# Gap between filled and empty levels and maximum atomic spin moment of point defects in crystals that contain manganese

Calculations with HSEsol in the unnamed plane-wave code give the gap between filled and empty levels and maximum atomic spin moment of 6 point defects in crystals that contain manganese, collected in the table below. These values rest on structures that had already been relaxed with a different method, PBE.

```
crystal,crystal structure,defect,gap between filled and empty levels (eV),max. spin moment of an atom (μB)
Na4Li2MnCl8,I4/mmm,"close pair of Br dopants, cell of 30 atoms",5.01,4.50
MnO,R-3m,"O interstitial, +4.5% biaxial strain in the (0001) plane, cell of 33 atoms",2.34,4.17
Ti2MnNiO6,R3,"Mn vacancy, cell of 39 atoms",1.11,3.99
MnAl2O4,spinel,"Ga-doped, cell of 28 atoms",4.06,4.03
CaMnF4,I4/mcm,"Ba-doped, cell of 24 atoms",4.84,4.20
SrMn2O4,I4_1/a,"Sr vacancy, cell of 27 atoms",2.27,3.20
```

As a rule, maximum atomic spin moment and gap between filled and empty levels rise together in this table. Not every pair fits. With a maximum atomic spin moment of 4.17 μB, the O interstitial in MnO is ahead of Ga-doped MnAl2O4 at 4.03 μB, but its gap between filled and empty levels of 2.34 eV is smaller than the 4.06 eV of Ga-doped MnAl2O4. Take the Mn vacancy in Ti2MnNiO6 and Ga-doped MnAl2O4. Their maximum atomic spin moments almost coincide at 3.99 μB and 4.03 μB, but their gaps between filled and empty levels, 1.11 eV and 4.06 eV, are clearly apart.